# Films that contain sulfur: band gap, electron affinity and ionisation energy

The table below lists the band gap, electron affinity and ionisation energy of 15 films that contain sulfur, calculated with WC in GPAW. All structures had first been relaxed with a separate method, PBEsol.

```
crystal             crystal structure                     film  band gap (eV)  electron affinity (eV)  ionisation energy (eV)
Ca2SF2(11-20)                       –  10 Å, Ca at the surface          3.181                    1.45                     4.6
Hg2SeS(11-20)                    P3m1                    8.5 Å          0.881                    4.69                     5.6
SnS(010)                         Pnma                    8.0 Å          1.059                    3.99                     5.1
Ca6Pb4S5F10(11-20)                  –  10 Å, Pb at the surface          2.250                    2.74                     5.0
GaInS2(100)                    Pmn2_1                    7.5 Å          1.389                    4.44                     5.8
Pb2SeS(11-20)                    R-3m                    8.5 Å          1.125                    3.54                     4.7
Na3PS3O(001)                        –   14 Å, O at the surface          2.404                    2.43                     4.8
MgCdSeS(11-20)                   P3m1                   16.7 Å          1.958                    4.23                     6.2
Mg3HgTe2S2(11-20)                P3m1                    6.5 Å          2.059                    3.49                     5.6
Mg3Te2S(11-20)                  P-3m1                   10.0 Å          0.442                    4.31                     4.8
Zn2TeS(11-20)                     R3m                    4.0 Å          2.895                    2.83                     5.7
Hf5S2O8(100)                        –   12 Å, S at the surface          1.380                    5.18                     6.6
InTlS2(11-20)                    R-3m                    3.8 Å          1.620                    4.10                     5.7
BaCaS2(11-20)                    R-3m                    4.2 Å          2.863                    1.63                     4.5
MgS(001)                    rock salt                   10.4 Å          2.954                    2.62                     5.6
```

Start with the extremes: the electron affinity is largest for Hf5S2O8(100), at 5.18 eV, and smallest for Ca2SF2(11-20), at 1.45 eV. As a rule, the larger the band gap, the smaller the electron affinity, though not without exceptions. One pair that goes against it is GaInS2(100) (band gap 1.389 eV, electron affinity 4.44 eV) and SnS(010) (band gap 1.059 eV, electron affinity 3.99 eV). GaInS2(100) has the larger band gap, yet its electron affinity is larger. Mean electron affinity: 1.94 eV for the 3 crystals that contain calcium, 3.82 eV for all others.